## Crystals of space group C2 and their effective hole mass and effective electron mass

For 10 crystals of space group C2, this entry gives effective hole mass and effective electron mass as obtained from r2SCAN calculations in GPAW. The crystal structures had been relaxed with PBEsol before these calculations. The column of mean atomic masses is taken from the formulas and not from the calculations.

```
crystal,hole mass (mₑ),mean atomic mass (u),electron mass (mₑ)
Si3CO8,2.22,18.69,0.52
GeC3O8,2.10,19.72,0.88
Si3GeO8,2.38,23.74,0.58
KInP2S7,1.03,40.03,1.29
SiGe2S6,0.98,40.63,0.55
Zn2Cu4SiGeS8,0.64,46.38,0.26
Ga3In2N5,0.29,50.88,0.11
AlAgAs2P2,0.55,57.77,0.25
Ga3In2P5,0.21,59.37,0.11
Ga3In2As5,0.09,81.34,0.04
```

Between Ga3In2As5, at 0.09 mₑ, and Si3GeO8, at 2.38 mₑ, lie all other effective hole masses of the table. Crystals with a larger effective hole mass tend to have a lower mean atomic mass.

Compared with Si3CO8, Si3GeO8 has a larger effective hole mass, 2.38 mₑ against 2.22 mₑ. Even so, its mean atomic mass of 23.74 u is higher than that of Si3CO8, 18.69 u. Replacing one element by the next in its group lowers the effective hole mass at each step: Ga3In2N5 0.29 mₑ, Ga3In2P5 0.21 mₑ, Ga3In2As5 0.09 mₑ.